Crystals of two elements: density of states near the Fermi level and Fermi velocity

The density of states near the Fermi level and Fermi velocity given here for 6 crystals of two elements are computed values. They come from LDA+SOC calculations carried out with FLEUR. Structural relaxation was done separately, using r2SCAN.

```
crystal     structure  DOS within 0.2 eV of the Fermi level (states/eV per atom)  mean Fermi velocity (×10⁵ m/s)
Zn2Ge    antifluorite                                                        0.2                           10.29
LaPd3      Cu3Au type                                                        0.3                            7.28
InAg3      Cu3Au type                                                        0.3                           11.82
AlAg        CsCl type                                                        0.5                            8.73
YPd3       Cu3Au type                                                        0.6                            4.13
LuPd3      Cu3Au type                                                        0.7                            3.76
```

Crystals with a higher density of states near the Fermi level tend to have a lower Fermi velocity. The trend is not strict. The trend does not hold for InAg3 and Zn2Ge. InAg3 has a higher density of states near the Fermi level than Zn2Ge (0.3 states/eV per atom and 0.2 states/eV per atom). Its Fermi velocity of 11.82 ×10⁵ m/s is still higher than the 10.29 ×10⁵ m/s of Zn2Ge.